The table lists density of states near the Fermi level and distance to the site's neighbours for 8 point defects in crystals that contain nitrogen. All values were calculated with HSE06 in the unnamed code.

| crystal | crystal structure | defect | DOS within 0.4 eV of the Fermi level (states/eV per atom) | mean distance to neighbours (Å) |
|---|---|---|---|---|
| Hf2TiN3 | P2_1/m | 25% Zr | 0.3 | 2.2643 |
| W2N3 | – | O-doped, sheet, cell of 35 atoms | 0.2 | 2.0551 |
| Al3AsN2 | I-4m2 | 20% Se, −0.75% biaxial strain in the (001) plane | 0.1 | 2.3931 |
| ZrN | rock salt | In-doped, cell of 32 atoms | 0.3 | 2.2843 |
| MoN | P6_3/mmc | 25% Zn | 0.2 | 2.1857 |
| NbN | NiAs type | 12.5% F | 0.2 | 2.3062 |
| ZrHfN2 | P-6m2 | W-doped, cell of 36 atoms | 0.2 | 2.2096 |
| TiN | rock salt | Gd-doped, cell of 32 atoms | 0.3 | 2.2550 |

Al3AsN2 with 20% Se has the largest distance to the site's neighbours, at 2.3931 Å. O-doped W2N3 has the smallest, at 2.0551 Å. Is density of states near the Fermi level related to distance to the site's neighbours in this table? Not in any clear way.